In this exercise we look at 6 point defects in crystals that contain zirconium. For each one, the change in volume per atom and distance to the site's neighbours were calculated with MACE-MPA-0, using MACE.

| crystal | crystal structure | defect | change in volume (%) | mean distance to neighbours (Å) |
|---|---|---|---|---|
| Ba2ZrSnO6 | Fm-3m | Al-doped, cell of 40 atoms | -1.85 | 2.029 |
| ZrHfAs2 | P-6m2 | Sn-doped, cell of 32 atoms | 1.15 | 2.906 |
| Zr2TiN3 | P-3m1 | 8.33% F | 1.69 | 2.408 |
| Zr2HfTiO8 | C222 | 16.7% V | -1.85 | 2.000 |
| Zr3W3C5 | Cm | 11.1% Hf | -0.27 | 2.265 |
| Zr3O | R-3c | B-doped, cell of 32 atoms | 0.54 | 2.343 |

Now compare distance to the site's neighbours with change in volume per atom. On the whole, the crystals with a larger distance to the site's neighbours are also the ones whose change in volume per atom is larger. Compare Sn-doped ZrHfAs2 and Zr2TiN3 with 8.33% F. Sn-doped ZrHfAs2 has the larger distance to the site's neighbours, 2.906 Å against 2.408 Å. But its change in volume per atom, 1.15 %, is smaller than the 1.69 % of Zr2TiN3 with 8.33% F. Splitting the table helps here. The 3 crystals that contain oxygen average -1.05 % in change in volume per atom, while the rest average 0.86 %.